With PBE in GPAW 26.7.0, the shear modulus, minimum direct gap and elastic constant C44 were calculated for 6 elemental crystals. The results are listed in the table.

| crystal | shear modulus (GPa) | minimum direct gap (eV) | C44 (GPa) |
|---|---|---|---|
| C (diamond) | 518.42 | 5.6 | 558.8 |
| Si (diamond) | 62.12 | 2.5 | 73.9 |
| Te (P3_121) | 15.36 | 0.2 | 30.4 |
| Ge (P4_32_12) | 42.47 | 0.3 | 43.4 |
| Te (P3_221) | 15.26 | 0.2 | 30.2 |
| S (P3_221) | 4.10 | 2.5 | 1.2 |

The shear modulus and the elastic constant C44 give the same ranking of the crystals. Every position agrees. At the top of the range in shear modulus stands C, with 518.42 GPa. At the bottom stands S, with 4.10 GPa.